### Calculated lattice parameter a and density of crystals of space group P-4m2

The values of lattice parameter a and density in this table are calculated, not measured. They come from rVV10 runs in the unnamed code for 15 crystals of space group P-4m2. Mean atomic masses are taken from the formulas.

| crystal | a (Å) | mean atomic mass (u) | density (g/cm³) |
|---|---|---|---|
| Pb2TeO | 5.10 | 139.50 | 8.4 |
| Pb2SeO | 4.90 | 127.34 | 8.5 |
| Pb2SO | 4.75 | 115.61 | 8.1 |
| GeSn3 | 4.57 | 107.19 | 5.2 |
| Ge3Sn | 4.26 | 84.15 | 5.1 |
| TiAl2GaSb4 | 4.41 | 82.32 | 4.4 |
| CdCoSe2 | 4.33 | 82.32 | 5.6 |
| TiAl2GaSb2As2 | 4.28 | 70.61 | 4.3 |
| ZnCoSe2 | 3.99 | 70.56 | 5.4 |
| SiGe3 | 4.04 | 61.49 | 4.4 |
| TiAl2GaAs4 | 4.07 | 58.91 | 4.0 |
| AlInP2 | 4.05 | 50.94 | 3.6 |
| ZnCoS2 | 3.96 | 47.11 | 4.1 |
| GaAlP2 | 3.91 | 39.66 | 3.1 |
| AlBP2 | 3.52 | 24.93 | 2.6 |

The density ranges from 2.6 g/cm³ for AlBP2 to 8.5 g/cm³ for Pb2SeO. Crystals with a higher density mostly have a higher mean atomic mass as well. The tendency has exceptions. ZnCoSe2 has a higher density than TiAl2GaSb4, at 5.4 g/cm³ against 4.4 g/cm³. Yet its mean atomic mass is lower, at 70.56 u against 82.32 u. Density is mean atomic mass over volume per atom. For TiAl2GaSb4, the heavier atoms are outweighed by the space they occupy. Its volume per atom is 31.0 Å³, against 21.7 Å³ for ZnCoSe2. This makes TiAl2GaSb4 the less dense crystal. Pb2SO 8.1 g/cm³, Pb2SeO 8.5 g/cm³, Pb2TeO 8.4 g/cm³: one element is replaced by the one below it in the same group. The density follows no single direction.